### A table of computed maximum gap near the Fermi level, defect formation energy and maximum shift of a host atom for point defects in crystals that contain nitrogen

We report the maximum gap near the Fermi level, defect formation energy and maximum shift of a host atom of 13 point defects in crystals that contain nitrogen. All values were computed with PBEsol in VASP 6.6.1.

```
crystal     crystal structure                                               defect  max. gap near the Fermi level (eV)  defect formation energy (eV)  max. shift of a host atom (Å)
AlN               zinc blende                     H interstitial, cell of 33 atoms                                 3.0                         2.827                            0.1
Si4GeSnN8                  Pm    Ge-on-Si antisite (site 3 of 4), cell of 28 atoms                                 2.7                         2.232                            0.1
LiH2N                     I-4            H vacancy (site 1 of 2), cell of 31 atoms                                 2.3                         2.598                            0.5
GaInB2N4                  I-4     In-on-B antisite (site 2 of 2), cell of 32 atoms                                 2.2                         5.520                            0.4
AlBN2                     R3m   N vacancy (next to 1 Al and 3 B), cell of 27 atoms                                 1.9                         4.639                            0.3
Si3N4                    P31c                    Si interstitial, cell of 29 atoms                                 1.9                         5.453                            0.3
ScAl3In2N6               P31m                         In vacancy, cell of 35 atoms                                 1.4                         6.222                            0.2
Si2GeN4                P2_1/m                    Si interstitial, cell of 29 atoms                                 1.3                         3.451                            2.4
Ga2InN3                P6_3mc  N vacancy (next to 1 Ga and 3 In), cell of 35 atoms                                 0.7                         1.530                            0.2
YSc2InN4                I-4m2                         In vacancy, cell of 31 atoms                                 0.6                         4.514                            0.1
Al5In3N8                 P3m1            N vacancy (site 1 of 8), cell of 47 atoms                                 0.5                         4.164                            0.3
Ba2ZnN2                I4/mmm                     O interstitial, cell of 26 atoms                                 0.4                        −1.564                            0.2
YSc2AlN4                  R3m   N vacancy (next to 3 Sc and 3 Y), cell of 31 atoms                                 0.3                         3.854                            0.1
```

The table gives no clear link between the maximum shift of a host atom and the defect formation energy. The defect formation energy reaches its maximum of 6.222 eV for the In vacancy in ScAl3In2N6. Its minimum, −1.564 eV, belongs to the O interstitial in Ba2ZnN2. For the 3 crystals that contain scandium, the defect formation energy averages 4.863 eV. For the others, it averages 3.085 eV. All defects are neutral, and their energies are given for exchange of atoms with the pure elements.